Crystals that contain chlorine: minimum direct gap, density and mean nearest-neighbour distance

Below you'll find the minimum direct gap, density and mean nearest-neighbour distance of 6 crystals that contain chlorine. Everything was calculated in SIESTA 5.4.2 at the revPBE+D3 level.

```
crystal      structure  minimum direct gap (eV)  density (g/cm³)  mean nearest-neighbour distance (Å)
Li2AuCl3          Cmcm                     2.13              4.7                               2.4630
Cd3Br2Cl2F2       Fmmm                     2.22              3.7                               2.4144
LaCl3           P6_3/m                     3.82              3.8                               2.9505
Sr2IBrCl2          R3m                     4.89              3.6                               3.0725
CaCl2         fluorite                     5.29              2.4                               2.9249
MgCl2             R-3m                     5.61              2.3                               2.5373
```

The range of minimum direct gap runs from 2.13 eV for Li2AuCl3 up to 5.61 eV for MgCl2. Crystals with a larger minimum direct gap mostly have a lower density. LaCl3 and Cd3Br2Cl2F2 don't follow the trend. The minimum direct gap of LaCl3 is 3.82 eV, that of Cd3Br2Cl2F2 2.22 eV, yet LaCl3 has the higher density: 3.8 g/cm³ against 3.7 g/cm³.